**Mean nearest-neighbour distance and maximum atomic spin moment of films that contain iron**

Listed below are 12 films that contain iron with their mean nearest-neighbour distance and maximum atomic spin moment, all calculated with PBE using Quantum ESPRESSO.

| crystal | crystal structure | film | mean nearest-neighbour distance (Å) | max. spin moment of an atom (μB) |
|---|---|---|---|---|
| Fe2TeSe(11-20) | P-6m2 | 6.0 Å | 2.3520 | 2.426 |
| FeCu3(110) | P4/mmm | 7.2 Å | 2.5016 | 2.905 |
| FePd(11-20) | R-3m | 9.5 Å | 2.5804 | 3.052 |
| Fe2Ru(100) | Fmmm | 4.3 Å | 2.4153 | 2.880 |
| BeFeNi2(110) | P4/mmm | 3.6 Å | 2.2555 | 2.890 |
| FeNi(110) | P4/mmm | 10.7 Å | 2.4899 | 2.975 |
| FeCo(010) | P2_1/m | 4.0 Å | 2.3521 | 2.765 |
| Nb5Fe2(001) | – | 12 Å, Fe at the surface | 2.7162 | 2.358 |
| FePt2Mo(100) | – | 9 Å, Fe at the surface | 2.6633 | 3.015 |
| CsFeMoP2(100) | I-4m2 | 5.9 Å | 2.5528 | 2.254 |
| FeCl2(100) | rutile | 5.9 Å | 2.3629 | 3.417 |
| FeRh(110) | CsCl type | 12.8 Å | 2.5723 | 3.285 |

No clear trend links the mean nearest-neighbour distance to the maximum atomic spin moment here. FeCo(010) and FeCl2(100) have nearly the same mean nearest-neighbour distance (2.3521 Å and 2.3629 Å) but clearly different maximum atomic spin moments (2.765 μB and 3.417 μB).